11 crystals that contain caesium are listed below with their maximum zone-centre phonon frequency without LO shift, mean nearest-neighbour distance, refractive index and formation energy. All values were calculated with PBEsol in the unnamed code. Not all crystals here are known to be makeable. Some exist only as calculated structures.

```
crystal             structure  max. phonon at Γ, no LO shift (cm⁻¹)  mean nearest-neighbour distance (Å)  long-wavelength refractive index  formation energy (eV/atom)
CsRbPb2I6              Pmn2_1                                117.27                                 3.28                              2.25                      -1.195
Cs2O                     R-3m                                288.68                                 2.81                              2.15                      -1.076
Cs4TiGeCl12              R-3m                                355.66                                 2.61                              1.77                      -1.724
CsBaI3       cubic perovskite                                126.29                                 3.58                              1.76                      -1.811
Cs4ZrGeCl12              R-3m                                331.83                                 2.66                              1.74                      -1.798
Cs2LiLaCl6              Fm-3m                                275.51                                 2.81                              1.74                      -2.209
CsSb4F13                  I-4                                557.23                                 2.06                              1.67                      -2.412
CsAs4F13                  I-4                                656.87                                 1.88                              1.54                      -2.256
Cs3AlF6                 Fm-3m                                547.98                                 2.22                              1.53                      -3.160
Cs2ZrF6                 Fm-3m                                568.76                                 2.29                              1.47                      -3.411
Cs2SiF6                 Fm-3m                                702.60                                 2.03                              1.43                      -3.215
```

Where the maximum zone-centre phonon frequency without LO shift is higher, the mean nearest-neighbour distance is usually smaller. Compare CsBaI3 and CsRbPb2I6: maximum zone-centre phonon frequency without LO shift 126.29 cm⁻¹ against 117.27 cm⁻¹, mean nearest-neighbour distance 3.58 Å against 3.28 Å. Despite the higher maximum zone-centre phonon frequency without LO shift, CsBaI3 has the larger mean nearest-neighbour distance. Averaged over the 5 crystals that contain fluorine, the maximum zone-centre phonon frequency without LO shift is 606.69 cm⁻¹. Averaged over the others, it is 249.21 cm⁻¹. The highest maximum zone-centre phonon frequency without LO shift belongs to Cs2SiF6, at 702.60 cm⁻¹. The lowest maximum zone-centre phonon frequency without LO shift belongs to CsRbPb2I6, at 117.27 cm⁻¹.